### Crystals of space group P4/mmm that contain aluminium: volume per atom and elastic constant C13

For 6 crystals of space group P4/mmm that contain aluminium I calculated volume per atom and elastic constant C13 with r2SCAN. The runs were done in GPAW 26.7.0, and the results are in the table. The mean atomic mass is not a calculated result. It follows directly from the formula.

| crystal | volume per atom (Å³) | mean atomic mass (u) | C13 (GPa) |
|---|---|---|---|
| MgAl | 18.89 | 26 | 40.08 |
| TaAl | 16.63 | 104 | 118.48 |
| TiAl | 16.05 | 37 | 90.11 |
| HfAl | 18.65 | 103 | 84.77 |
| ZrAl | 19.20 | 59 | 82.12 |
| MnAl2 | 16.35 | 36 | 30.41 |

- Of all entries, TaAl has the highest elastic constant C13, at 118.48 GPa. MnAl2 has the lowest, at 30.41 GPa.
- Sorting by elastic constant C13 roughly sorts by mean atomic mass as well, with a higher elastic constant C13 usually meaning a higher mean atomic mass.
- MgAl goes against this: its elastic constant C13 is higher than that of MnAl2 (40.08 GPa against 30.41 GPa), yet its mean atomic mass is lower (26 u against 36 u).
- Elastic constant C13 is not monotonic down the group: TiAl 90.11 GPa, ZrAl 82.12 GPa, HfAl 84.77 GPa.